Crystals of space group Cmcm that contain nitrogen: lattice parameters b

Here we list lattice parameters b for 7 crystals of space group Cmcm that contain nitrogen. The calculations used SevenNet-0 and were run in SevenNet 0.13.0. Note on mean atomic mass: it is derived from the formula alone.

```
crystal  mean atomic mass (u)   b (Å)
NdCN2F                  40.65   8.985
LaCN2F                  39.59   8.806
Zr3AlN                  62.93  11.588
GdCN2F                  43.25   9.284
ScCN2F                  20.80   9.441
Zr3N2O3                 43.71  10.774
Nb3N5                   43.59  10.435
```

- Among these crystals, the lattice parameter b of Zr3AlN is largest, at 11.588 Å. The lattice parameter b of LaCN2F is smallest, at 8.806 Å.
- Crystals with a higher mean atomic mass mostly have a larger lattice parameter b as well. There are exceptions.
- One exception is NdCN2F. It has a higher mean atomic mass than ScCN2F (40.65 u against 20.80 u), but its lattice parameter b is smaller (8.985 Å against 9.441 Å).